**Results for crystals of two elements: density of states near the Fermi level, volume per atom and formation energy**

The following 9 crystals of two elements were calculated with r2SCAN+rVV10. The program was the unnamed code. The table shows their density of states near the Fermi level, volume per atom and formation energy. One column differs in kind. The mean atomic mass follows from the formula and is not a calculated result.

| crystal | structure | DOS within 0.2 eV of the Fermi level (states/eV per atom) | volume per atom (Å³) | formation energy (eV/atom) | mean atomic mass (u) |
|---|---|---|---|---|---|
| Sn3Te4 | R-3m | 0.19 | 32.9 | -0.22 | 123.8 |
| Ti3Te4 | R-3m | 0.81 | 25.8 | -0.54 | 93.4 |
| Y3O | P6_322 | 1.20 | 23.1 | -1.55 | 70.7 |
| Sc3O | P6_322 | 1.26 | 17.7 | -1.61 | 37.7 |
| InAg5 | P-62m | 0.26 | 17.6 | -0.04 | 109.0 |
| InPd5 | P-62m | 0.69 | 15.4 | -0.35 | 107.8 |
| TaIr3 | P6_3/mmc | 0.33 | 14.7 | -0.73 | 189.4 |
| TaRu3 | P6_3/mmc | 1.17 | 14.4 | -0.19 | 121.0 |
| InCu5 | P-62m | 0.29 | 12.8 | 0.01 | 72.1 |

On the whole, the density of states near the Fermi level is lower where the formation energy is higher. This is a tendency, not a law. Compare TaRu3 and TaIr3. The formation energy of TaRu3 is higher, at -0.19 eV/atom against -0.73 eV/atom. Yet its density of states near the Fermi level is higher: 1.17 states/eV per atom against 0.33 states/eV per atom. At the top of the range lies Sc3O, with a density of states near the Fermi level of 1.26 states/eV per atom. At the bottom lies Sn3Te4, with 0.19 states/eV per atom.